Comparing point defects in crystals that contain molybdenum by defect formation energy, maximum shift of a host atom and gap between filled and empty levels

Each row of the table is one of 7 point defects in crystals that contain molybdenum, with its defect formation energy, maximum shift of a host atom and gap between filled and empty levels as obtained from rVV10 calculations in the unnamed plane-wave code.

```
crystal,crystal structure,defect,defect formation energy (eV),max. shift of a host atom (Å),gap between filled and empty levels (eV)
Mo2Te3Se,P3m1,"Se-on-Te antisite (site 1 of 3), cell of 24 atoms",-0.6,0.04,0.52
W3MoS8,P-6m2,"Mo-on-W antisite (site 2 of 2), cell of 48 atoms",-0.2,0.01,0.83
MoTe2,R3m,"Te vacancy (site 1 of 2), cell of 35 atoms",2.2,0.17,0.45
Mo2Te3S,P3m1,"Te vacancy (site 2 of 3), cell of 23 atoms",2.3,0.13,0.14
W3MoSe8,Imm2,"Se vacancy (site 4 of 4), cell of 23 atoms",2.9,0.08,0.34
MoTeS,Cm,"S vacancy (site 2 of 3), cell of 26 atoms",3.0,0.07,0.36
MoO3,P2_1/m,"O vacancy (site 2 of 3), cell of 31 atoms",4.5,0.20,0.00
```

The gap between filled and empty levels ranges from 0.00 eV for the O vacancy in MoO3 to 0.83 eV for the Mo-on-W antisite in W3MoS8. As a general tendency, the gap between filled and empty levels and the defect formation energy move in opposite directions: crystals whose gap between filled and empty levels is larger usually have a lower defect formation energy. One exception is the S vacancy in MoTeS compared with the Te vacancy in Mo2Te3S: its gap between filled and empty levels is larger, 0.36 eV against 0.14 eV, but its defect formation energy of 3.0 eV is higher than the 2.3 eV of the Te vacancy in Mo2Te3S. All defects considered here are neutral. Their energies refer to atoms exchanged with the pure elements.